### Computed minimum direct gaps across crystals that contain aluminium

This page gives calculated minimum direct gaps for 8 crystals that contain aluminium. The calculations were done in GPAW 26.7.0 at the r2SCAN level. All geometries were relaxed with PBEsol beforehand. The mean atomic mass in the table comes straight from the formula, not from the calculations.

```
crystal             minimum direct gap (eV)  mean atomic mass (u)
LaLuAl2O6 (R32)                        5.63                  46.4
Al2O3 (R3m)                            5.02                  20.4
Al5GaN6 (R3)                           4.44                  24.1
Al5GaP6 (Pm)                           1.92                  32.5
Al3AsP2 (Imm2)                         1.92                  36.3
Al2Ga4AsP5 (Cm)                        1.83                  46.9
Al2GaSb2As (I-4m2)                     0.81                  73.7
Al2GaInSb4 (P3m1)                      0.33                  90.7
```

Of all crystals in the table, LaLuAl2O6 has the largest minimum direct gap (5.63 eV) and Al2GaInSb4 the smallest minimum direct gap (0.33 eV). On the whole, the mean atomic mass and the minimum direct gap move in opposite directions: a higher mean atomic mass tends to come with a smaller minimum direct gap. LaLuAl2O6 and Al5GaN6 go the other way. Although the mean atomic mass of LaLuAl2O6 (46.4 u) is higher than that of Al5GaN6 (24.1 u), the minimum direct gap of LaLuAl2O6 (5.63 eV) is larger than that of Al5GaN6 (4.44 eV). The mean atomic mass hardly differs between LaLuAl2O6 (46.4 u) and Al2Ga4AsP5 (46.9 u). The minimum direct gap does, though: 5.63 eV for LaLuAl2O6, 1.83 eV for Al2Ga4AsP5. Looking at the 5 crystals that contain gallium, their minimum direct gap averages 1.87 eV. The other crystals average 4.19 eV.